Calculated density of states near the Fermi level, volume per atom and density for crystals of space group I4mm that contain silicon

Here are 14 crystals of space group I4mm that contain silicon with their density of states near the Fermi level, volume per atom and density. The values come from PBEsol calculations run in VASP. No calculation is behind the mean atomic mass. It is read off the formula.

| crystal | DOS within 0.2 eV of the Fermi level (states/eV per atom) | volume per atom (Å³) | mean atomic mass (u) | density (g/cm³) |
|---|---|---|---|---|
| SrAuSi3 | 0.2 | 19.012 | 74 | 6.443 |
| Ta2NbSiC2 | 0.3 | 13.805 | 84 | 10.162 |
| SrPtSi3 | 0.3 | 18.193 | 73 | 6.699 |
| VCoNiSi6 | 0.3 | 13.397 | 37 | 4.642 |
| CoNiMoSi6 | 0.3 | 13.614 | 42 | 5.178 |
| BaPtSi3 | 0.3 | 19.173 | 83 | 7.217 |
| LaRhSi3 | 0.4 | 17.605 | 65 | 6.151 |
| LaRuSi3 | 0.4 | 17.708 | 65 | 6.081 |
| InAgSi | 0.4 | 18.730 | 84 | 7.411 |
| MoSiC | 0.4 | 11.433 | 45 | 6.587 |
| Ta2VSiC2 | 0.4 | 13.005 | 77 | 9.894 |
| LaNiPtSi2 | 0.4 | 17.044 | 90 | 8.746 |
| WSiS5 | 0.5 | 28.639 | 53 | 3.083 |
| LaIn2SiGe | 0.6 | 23.402 | 94 | 6.659 |

Of all the crystals here, WSiS5 has the lowest density, 3.083 g/cm³, and Ta2NbSiC2 the highest, 10.162 g/cm³. Crystals with a higher mean atomic mass mostly have a higher density as well, though not in every case.

This does not hold for LaIn2SiGe and Ta2VSiC2, though: the mean atomic mass of LaIn2SiGe is higher (94 u compared with 77 u), yet its density is lower than that of Ta2VSiC2 (6.659 g/cm³ compared with 9.894 g/cm³). LaIn2SiGe comes out less dense than Ta2VSiC2 despite its heavier atoms. This follows from the volume per atom: 23.402 Å³ for LaIn2SiGe, 13.005 Å³ for Ta2VSiC2. With density equal to mass over volume per atom, the extra room wins. LaRuSi3 and MoSiC are another exception: LaRuSi3 has the higher mean atomic mass (65 u against 45 u), yet its density is lower (6.081 g/cm³ against 6.587 g/cm³). Although LaRuSi3 has heavier atoms, it is less dense than MoSiC, because each atom takes up more room (17.708 Å³ versus 11.433 Å³). Density is the mean atomic mass divided by the volume per atom, so this accounts for the difference. Look at Ta2NbSiC2 and BaPtSi3: mean atomic mass of 84 u and 83 u, nearly equal, density of 10.162 g/cm³ and 7.217 g/cm³, clearly not.